## Calculated shear modulus, density and longitudinal speed of sound for crystals that contain bismuth

I calculated the shear modulus, density and longitudinal speed of sound of 15 crystals that contain bismuth with SevenNet-0+D3(BJ), using SevenNet 0.13.0, and collected the results in the following table.

```
crystal              shear modulus (GPa)  density (g/cm³)  longitudinal speed of sound (km/s)
Sr2ZnBiP (P2_1/m)                  13.41              5.3                               3.063
Al2BiAs (P-4m2)                    17.16              5.2                               3.938
Y2Cu3BiO6 (C2/m)                   19.95              5.8                               4.923
Bi4BrCl3O4 (Amm2)                  25.10              7.9                               3.204
LaGd3Pt4Bi4 (P-43m)                25.75             12.1                               3.216
La3GdPt4Bi4 (P-43m)                26.52             11.4                               3.261
TaBi3O7 (P-1)                      42.69              9.4                               4.091
KLiBi2O6 (R3)                      46.94              6.7                               4.690
Na2Sr6BiSbO12 (R-3)                48.90              5.5                               5.316
NaZr2BiO6 (P4/mmm)                 57.42              6.0                               6.334
ScGa2BiO6 (R3)                     62.09              7.1                               5.648
LaGa2BiO6 (R3)                     65.02              8.0                               5.303
LiTi2BiO6 (P4/mmm)                 70.31              5.9                               6.895
NaHf2BiO6 (P4/mmm)                 71.32              8.4                               5.617
LiSn2BiO6 (P4/mmm)                 75.37              6.9                               6.138
```

LiSn2BiO6 had the highest shear modulus of all the crystals, 75.37 GPa, whereas the shear modulus of Sr2ZnBiP was the lowest, 13.41 GPa. Crystals with a higher longitudinal speed of sound tended to have a higher shear modulus as well.

This did not hold for Y2Cu3BiO6 and La3GdPt4Bi4. The longitudinal speed of sound of Y2Cu3BiO6 was higher, 4.923 km/s against 3.261 km/s, yet its shear modulus was lower, 19.95 GPa against 26.52 GPa. The mean shear modulus was 53.19 GPa for the 11 crystals that contain oxygen and 20.71 GPa for the remaining ones.